### Results for crystals that contain potassium: longitudinal speed of sound, transverse speed of sound and volume per atom

Listed here are the longitudinal speed of sound, transverse speed of sound and volume per atom of 6 crystals that contain potassium. Each value was computed with SevenNet-l3i5 in SevenNet 0.13.0.

```
crystal,structure,longitudinal speed of sound (km/s),transverse speed of sound (km/s),volume per atom (Å³)
K2MgZnF6,Fm-3m,5.9,3.3,13.7
RbKCa2F6,Fm-3m,5.3,3.0,18.2
RbKTa2O6,C2/m,4.2,2.1,16.8
K8NbGaO8,C2/m,3.6,1.8,20.6
K3TlCl4,Pm-3m,3.1,1.7,33.4
CsRb3K2Br6,Cmmm,2.5,1.2,36.9
```

Most pairs of crystals follow one pattern. The one with the higher longitudinal speed of sound has the smaller volume per atom. Not every pair fits. For RbKCa2F6 the longitudinal speed of sound is 5.3 km/s, for RbKTa2O6 it is 4.2 km/s, so RbKCa2F6 has the higher longitudinal speed of sound. Its volume per atom, 18.2 Å³, is still larger than that of RbKTa2O6, 16.8 Å³. At 36.9 Å³, the volume per atom of CsRb3K2Br6 is the largest here. The volume per atom of K2MgZnF6, 13.7 Å³, is the smallest.